## Results for crystals that contain tin: volume per atom and bulk modulus

Here we summarize PET-OMat-S+D3(BJ) calculations in UPET 0.3.1 of the volume per atom and bulk modulus for 12 crystals that contain tin.

| crystal | volume per atom (Å³) | bulk modulus (GPa) |
|---|---|---|
| Mg2SiSnN4 (Ama2) | 12.234 | 146 |
| Sn3N4 (P6_3/m) | 16.784 | 113 |
| SiGeSn4C4 (I-4) | 16.512 | 113 |
| Ge3Sn3N8 (P-6) | 14.211 | 82 |
| HgSnS3 (R-3) | 22.645 | 46 |
| TiSn2S6 (C2/m) | 21.285 | 40 |
| TiSn3SeS7 (Cm) | 21.977 | 38 |
| ZrHfSnSe6 (P312) | 24.974 | 38 |
| TiSn3SeS7 (P3m1) | 22.079 | 38 |
| TiSn2S6 (P-3m1) | 21.353 | 37 |
| TiSn3Se5S3 (Pm) | 23.523 | 35 |
| Sn5Se7S3 (Cm) | 24.892 | 35 |

In general, crystals with a higher bulk modulus have a smaller volume per atom, although the relation is only approximate. Compare HgSnS3 and TiSn2S6 (P-3m1). The bulk modulus is higher for HgSnS3 (46 GPa against 37 GPa), but the volume per atom of HgSnS3 is larger (22.645 Å³ against 21.353 Å³), contrary to the trend.